The table holds 10 films with (110) faces with their density of states near the Fermi level and work function, all calculated with PBE+D3 using GPAW. Before these runs, the structures were relaxed with PBEsol.

| crystal | crystal structure | film | DOS within 0.2 eV of the Fermi level (states/eV per atom) | work function (eV) |
|---|---|---|---|---|
| Li3Cd(110) | Fm-3m | 7.0 Å | 0.560 | 3.3 |
| SrZn2Ag(110) | P4/mmm | 9.7 Å | 0.558 | 3.0 |
| Al2CuAg(110) | P4mm | 7.9 Å | 0.382 | 4.3 |
| Li2AuSn(110) | F-43m | 9.1 Å | 0.338 | 4.0 |
| MgAu(110) | – | 9 Å, Mg at the surface | 0.365 | 3.9 |
| MgCdAu2(110) | – | 9 Å, Cd at the surface | 0.334 | 4.4 |
| CuSn4(110) | Ccce | 11.1 Å | 0.453 | 4.0 |
| LiPb(110) | CsCl type | 7.4 Å | 0.340 | 3.9 |
| LiInCuAu(110) | F-43m | 8.8 Å | 0.384 | 3.7 |
| ZnCu(110) | CsCl type | 8.2 Å | 0.296 | 4.6 |

Where the work function is larger, the density of states near the Fermi level is usually lower. The rule is not strict. One exception is Al2CuAg(110): its work function is larger than that of LiPb(110) (4.3 eV against 3.9 eV), yet its density of states near the Fermi level is higher (0.382 states/eV per atom against 0.340 states/eV per atom).